# Calculated change in volume per atom, density of states near the Fermi level and maximum atomic spin moment of point defects in crystals that contain cobalt

For 6 point defects in crystals that contain cobalt, the change in volume per atom, density of states near the Fermi level and maximum atomic spin moment were calculated with PBEsol using the unnamed code, and the values are given below.

| crystal | crystal structure | defect | change in volume (%) | DOS within 0.4 eV of the Fermi level (states/eV per atom) | max. spin moment of an atom (μB) |
|---|---|---|---|---|---|
| Co2Cu | P2/m | 8.33% Pd | 1.111 | 1.12 | 1.70 |
| Co | fcc | 6.25% Hf | 5.255 | 1.10 | 1.70 |
| FeCoNi | I4mm | Al-doped, cell of 27 atoms | 0.469 | 1.05 | 2.44 |
| ZrTiCoSi2 | I-4m2 | 11.1% Ta | 0.447 | 0.86 | 0.76 |
| Al4CoNiPt2 | Amm2 | Fe-doped, +1.5% biaxial strain in the (001) plane, cell of 32 atoms | -0.196 | 0.48 | 0.79 |
| GaFeCo2 | Heusler | Al-doped, cell of 32 atoms | -0.059 | 0.48 | 2.78 |

A tendency is seen for the density of states near the Fermi level to rise with the change in volume per atom: a larger change in volume per atom mostly goes with a higher density of states near the Fermi level. Against the trend, a larger change in volume per atom is found for Co with 6.25% Hf than for Co2Cu with 8.33% Pd (5.255 % and 1.111 %), whereas the density of states near the Fermi level of Co with 6.25% Hf is lower: 1.10 states/eV per atom, compared with 1.12 states/eV per atom.